The table lists the mean nearest-neighbour distance and band gap of 20 crystals of three elements, calculated with LDA in ABINIT.

```json
[
  {"crystal": "HfNi2Sn", "structure": "Heusler", "mean nearest-neighbour distance (Å)": 2.6496, "band gap (eV)": 0.00},
  {"crystal": "LiAgS", "structure": "half-Heusler", "mean nearest-neighbour distance (Å)": 2.5206, "band gap (eV)": 0.42},
  {"crystal": "ZrNi2Si2", "structure": "I4/mmm", "mean nearest-neighbour distance (Å)": 2.3510, "band gap (eV)": 0.00},
  {"crystal": "MgSiS3", "structure": "R-3", "mean nearest-neighbour distance (Å)": 2.3202, "band gap (eV)": 1.44},
  {"crystal": "ZrGeO3", "structure": "cubic perovskite", "mean nearest-neighbour distance (Å)": 2.1972, "band gap (eV)": 1.45},
  {"crystal": "GaPt5P", "structure": "P4/mmm", "mean nearest-neighbour distance (Å)": 2.5009, "band gap (eV)": 0.00},
  {"crystal": "InIrBi", "structure": "half-Heusler", "mean nearest-neighbour distance (Å)": 2.7886, "band gap (eV)": 0.00},
  {"crystal": "Mg2FeH6", "structure": "Fm-3m", "mean nearest-neighbour distance (Å)": 1.6904, "band gap (eV)": 1.74},
  {"crystal": "Al3GaSb4", "structure": "P-43m", "mean nearest-neighbour distance (Å)": 2.6326, "band gap (eV)": 0.44},
  {"crystal": "Al3AsP2", "structure": "P3m1", "mean nearest-neighbour distance (Å)": 2.3621, "band gap (eV)": 1.21},
  {"crystal": "Al2SbAs", "structure": "P-4m2", "mean nearest-neighbour distance (Å)": 2.5087, "band gap (eV)": 0.64},
  {"crystal": "Si3SnO8", "structure": "R3m", "mean nearest-neighbour distance (Å)": 1.6171, "band gap (eV)": 3.26},
  {"crystal": "SrHfO3", "structure": "cubic perovskite", "mean nearest-neighbour distance (Å)": 2.1916, "band gap (eV)": 3.75},
  {"crystal": "TaNbMo2", "structure": "Heusler", "mean nearest-neighbour distance (Å)": 2.7473, "band gap (eV)": 0.00},
  {"crystal": "Mg3AsN", "structure": "Pm-3m", "mean nearest-neighbour distance (Å)": 2.2525, "band gap (eV)": 1.59},
  {"crystal": "MgP2O6", "structure": "C2/m", "mean nearest-neighbour distance (Å)": 1.5727, "band gap (eV)": 5.29},
  {"crystal": "RuOsSi2", "structure": "P4/mmm", "mean nearest-neighbour distance (Å)": 2.5170, "band gap (eV)": 0.00},
  {"crystal": "Sc3SnC", "structure": "Pm-3m", "mean nearest-neighbour distance (Å)": 2.4020, "band gap (eV)": 0.00},
  {"crystal": "NbWMo2", "structure": "Heusler", "mean nearest-neighbour distance (Å)": 2.7253, "band gap (eV)": 0.00},
  {"crystal": "In3As2N", "structure": "I-4m2", "mean nearest-neighbour distance (Å)": 2.4033, "band gap (eV)": 0.00}
]
```

The 4 crystals that contain oxygen have a mean band gap of 3.44 eV, the others a mean of 0.47 eV. In general, the mean nearest-neighbour distance falls as the band gap rises, although not in every case. Counter to this tendency, the mean nearest-neighbour distance of Al3GaSb4 (2.6326 Å) is larger than that of ZrNi2Si2 (2.3510 Å), even though the band gap of Al3GaSb4 is larger (0.44 eV vs 0.00 eV).